This memo covers 15 films that contain gallium. For each one the table gives ionisation energy and surface energy, as calculated with PBE in CP2K.

| crystal | crystal structure | film | ionisation energy (eV) | surface energy (J/m²) |
|---|---|---|---|---|
| GaInTe2(11-20) | R-3m | 8.6 Å | 4.947 | 0.214 |
| AlGaIn2Sb4(010) | Cm | 4.5 Å | 4.963 | 0.329 |
| GaInBiAs(11-20) | R3m | 8.9 Å | 4.365 | 0.339 |
| Ga5BiSb4(11-20) | R3m | 6.6 Å | 4.485 | 0.414 |
| GaAuAsP(11-20) | R3m | 7.8 Å | 4.707 | 0.424 |
| GaInAsP(11-20) | R3m | 8.3 Å | 5.042 | 0.437 |
| Ga5As4P(11-20) | R3m | 4.0 Å | 5.184 | 0.454 |
| Ga3Sb2As(11-20) | P3m1 | 6.4 Å | 4.738 | 0.462 |
| AlGa4Sb5(100) | Imm2 | 6.6 Å | 4.598 | 0.493 |
| GaP(11-20) | R-3m | 3.9 Å | 5.126 | 0.675 |
| Al4GaAs4P(11-20) | R3m | 8.0 Å | 5.421 | 0.705 |
| AlGaInP3(010) | Cm | 6.0 Å | 5.624 | 0.788 |
| Ga2O3(0001) | R-3c | 6.8 Å | 7.038 | 0.843 |
| AlGa2In3N6(10-10) | P31m | 5.1 Å | 5.218 | 1.301 |
| GaAlN2(11-20) | P3m1 | 9.5 Å | 5.814 | 1.921 |

The highest ionisation energy in the table belongs to Ga2O3(0001), at 7.038 eV, and the lowest to GaInBiAs(11-20), at 4.365 eV. In most cases a higher ionisation energy goes along with a higher surface energy. AlGaIn2Sb4(010) goes against this: its ionisation energy is higher than that of AlGa4Sb5(100) (4.963 eV against 4.598 eV), yet its surface energy is lower (0.329 J/m² against 0.493 J/m²). Taking the 4 crystals that contain antimony as one group, their mean ionisation energy is 4.696 eV, while the rest of the table averages 5.317 eV. Ga5As4P(11-20) and AlGa2In3N6(10-10) have nearly the same ionisation energy (5.184 eV and 5.218 eV), but their values for surface energy differ clearly: 0.454 J/m² against 1.301 J/m².